Calculated electron affinity and minimum direct gap of films that contain phosphorus

The table below lists the electron affinity and minimum direct gap of 11 films that contain phosphorus. All values were calculated with PBE+D3(BJ) in GPAW. Structural relaxation preceded these calculations and was done with PBEsol.

```
crystal           crystal structure    film  electron affinity (eV)  minimum direct gap (eV)
GaAlP2(11-20)                  P3m1   3.8 Å                   3.635                    2.238
Ga2InAs2P(100)                I-4m2   8.1 Å                   3.880                    1.131
AlInAsP(11-20)                  R3m   8.1 Å                   3.881                    1.644
Ga3InAs2P2(010)                  Cm  10.0 Å                   4.193                    1.154
AlInP2(11-20)                   R3m  10.0 Å                   4.271                    1.452
Al4AsP3(010)                     Cm   7.8 Å                   4.373                    1.519
In3As2P(11-20)                 P3m1   6.4 Å                   4.413                    0.806
BP(10-10)                  wurtzite  13.8 Å                   4.465                    1.436
ZnPbPN(11-20)                  P3m1   3.8 Å                   4.718                    0.695
AlGa2As2P(11-20)               P3m1   5.9 Å                   4.931                    0.526
Al5AsP4(100)                    I-4   4.4 Å                   4.976                    0.450
```

In general, the electron affinity falls as the minimum direct gap rises, though not in every case. Al4AsP3(010) and Ga2InAs2P(100) run against this tendency. Al4AsP3(010) has the larger minimum direct gap (1.519 eV against 1.131 eV), yet its electron affinity is larger (4.373 eV against 3.880 eV). The minimum direct gap ranges from 0.450 eV for Al5AsP4(100) to 2.238 eV for GaAlP2(11-20).